**The formation energy and minimum optical phonon frequency of crystals that contain lead**

This table gives 14 crystals that contain lead and their formation energy and minimum optical phonon frequency. All values come from r2SCAN calculations run in the unnamed code.

```json
[
  {"crystal": "RhPb", "structure": "NiAs type", "formation energy (eV/atom)": -0.1499, "min. optical phonon at Γ (cm⁻¹)": 104.80},
  {"crystal": "CaTi2PbO6", "structure": "Pmm2", "formation energy (eV/atom)": -2.9815, "min. optical phonon at Γ (cm⁻¹)": 83.88},
  {"crystal": "Al7Pb", "structure": "P4/mmm", "formation energy (eV/atom)": 0.1910, "min. optical phonon at Γ (cm⁻¹)": 69.90},
  {"crystal": "BaTi2PbO6", "structure": "Pmm2", "formation energy (eV/atom)": -2.9765, "min. optical phonon at Γ (cm⁻¹)": 67.36},
  {"crystal": "CdCu2PbTeS3", "structure": "Cm", "formation energy (eV/atom)": -0.3740, "min. optical phonon at Γ (cm⁻¹)": 53.98},
  {"crystal": "GePb2C", "structure": "P-4m2", "formation energy (eV/atom)": 0.9585, "min. optical phonon at Γ (cm⁻¹)": 46.62},
  {"crystal": "MoPb2", "structure": "P6_222", "formation energy (eV/atom)": 0.6966, "min. optical phonon at Γ (cm⁻¹)": 46.41},
  {"crystal": "SiSn2Pb", "structure": "P2_1/m", "formation energy (eV/atom)": 0.1832, "min. optical phonon at Γ (cm⁻¹)": 25.89},
  {"crystal": "CdPbSe2", "structure": "P4/mmm", "formation energy (eV/atom)": -0.6074, "min. optical phonon at Γ (cm⁻¹)": 20.70},
  {"crystal": "Ba3ZrPb2O9", "structure": "P-3m1", "formation energy (eV/atom)": -2.4812, "min. optical phonon at Γ (cm⁻¹)": -32.06},
  {"crystal": "ZrHf2Pb3O9", "structure": "Pmm2", "formation energy (eV/atom)": -2.7353, "min. optical phonon at Γ (cm⁻¹)": -61.61},
  {"crystal": "SiPb2O4", "structure": "I4/mmm", "formation energy (eV/atom)": -1.8030, "min. optical phonon at Γ (cm⁻¹)": -89.55},
  {"crystal": "PbZrO3", "structure": "cubic perovskite", "formation energy (eV/atom)": -2.6588, "min. optical phonon at Γ (cm⁻¹)": -134.71},
  {"crystal": "ScPb2SbO6", "structure": "Fm-3m", "formation energy (eV/atom)": -2.0471, "min. optical phonon at Γ (cm⁻¹)": -137.46}
]
```

RhPb has the highest minimum optical phonon frequency in the table (104.80 cm⁻¹). The lowest belongs to ScPb2SbO6 (−137.46 cm⁻¹). The formation energy does not follow the minimum optical phonon frequency in any clear way here. The mean minimum optical phonon frequency is −76.13 cm⁻¹ for the 3 crystals that contain zirconium. It is 26.59 cm⁻¹ for the rest. In the table, a negative phonon frequency stands for an imaginary frequency. An imaginary frequency means that the structure is not stable in this form.